The table lists electron affinity and minimum direct gap for 14 films with (010) faces, calculated with PBE in VASP.

```
crystal          crystal structure                    film  electron affinity (eV)  minimum direct gap (eV)
ZrHfSO3(010)                     –  10 Å, S at the surface                    4.59                    2.428
YSc2N3(010)                   Immm                   7.0 Å                    3.13                    0.198
Al3InSb2P2(010)                 Cm                   6.3 Å                    4.82                    0.388
ZrO2(010)                   P2_1/c                  10.5 Å                    1.66                    1.986
MgTiCu2O4(010)                C2/m                   7.6 Å                    4.11                    0.566
AlInO3(010)                     Cc                   9.2 Å                    4.54                    2.025
Ge2BiSbTe5(010)                 Cm                   6.2 Å                    3.77                    0.874
Al2SbP(010)                     Cm                   4.1 Å                    3.71                    1.877
AlGa3S6(010)                    Cm                   3.7 Å                    4.28                    1.358
ScAl3Ga2N6(010)               C2/m                  13.4 Å                    4.47                    0.431
MgGeN2(010)                 Pna2_1                  10.0 Å                    3.42                    2.068
ZnBe3O4(010)                  Amm2                   6.8 Å                    3.88                    0.500
LiBC5(010)                       –  12 Å, C at the surface                    4.95                    1.137
Ge2TeS(010)                     Cm                   4.0 Å                    3.94                    1.290
```

Minimum direct gap ranges from 0.198 eV for YSc2N3(010) to 2.428 eV for ZrHfSO3(010). The table gives no clear connection between minimum direct gap and electron affinity. ZrO2(010) (1.986 eV) and AlInO3(010) (2.025 eV) are close in minimum direct gap, yet their electron affinity is 1.66 eV and 4.54 eV.